## Volume per atom, density and density of states near the Fermi level of crystals that contain antimony

Here are calculated values for 19 crystals that contain antimony, covering volume per atom, density and density of states near the Fermi level, obtained with LDA using VASP.

```
crystal      structure  volume per atom (Å³)  density (g/cm³)  DOS within 0.2 eV of the Fermi level (states/eV per atom)
Al3BSb4            R3m                  26.0              4.6                                                      0.029
Ga3BSb4            R3m                  25.2              5.8                                                      0.038
In2BSb3          I-4m2                  27.7              6.1                                                      0.126
TaSiSb          P4/nmm                  17.7             10.4                                                      0.213
Al2In2Sb3N         R3m                  26.0              5.3                                                      0.224
Cu3Ag3Sb2         Pmm2                  16.3              9.6                                                      0.275
Ag3Sb       Cu3Au type                  18.0             10.3                                                      0.282
GaSb2As3         I-4m2                  27.2              5.5                                                      0.291
Cu3Au3Sb2         Pmm2                  16.9             12.6                                                      0.340
HfNi2Sb        Heusler                  14.6             11.9                                                      0.342
HgPd2Sb        Heusler                  17.4             12.8                                                      0.349
ZrNi2Sb        Heusler                  14.8              9.3                                                      0.356
InSb             I-4m2                  26.1              7.5                                                      0.395
Pt5SiSb         P4/mmm                  15.7             17.0                                                      0.462
Ga5Sb4As        P4/mmm                  21.1              7.2                                                      0.496
SbI          NiAs type                  29.0              7.1                                                      0.535
CrSb2             Pnnm                  20.9              7.8                                                      0.590
HgSb3       Cu3Au type                  25.4              9.3                                                      0.677
CeZnSbO         P4/nmm                  19.1              7.5                                                      1.560
```

- There is a general tendency for the volume per atom to be smaller where the density is higher, with some exceptions.
- This does not hold for SbI and Al3BSb4: the density of SbI is higher (7.1 g/cm³ compared with 4.6 g/cm³), but its volume per atom is larger, 29.0 Å³ against 26.0 Å³.
- What makes SbI the denser crystal, despite its larger volume per atom, is its mean atomic mass of 124.33 u, compared with 72.35 u for Al3BSb4. Since density is mean atomic mass over volume per atom, the heavier atoms are the reason.
- The density is highest for Pt5SiSb, at 17.0 g/cm³, and lowest for Al3BSb4, at 4.6 g/cm³.
- Averaged over the 3 entries that contain boron, the density is 5.5 g/cm³, while the remaining crystals average 9.4 g/cm³.
- Ga5Sb4As and SbI have nearly the same density (7.2 g/cm³ and 7.1 g/cm³), yet their volume per atom differs clearly, at 21.1 Å³ and 29.0 Å³.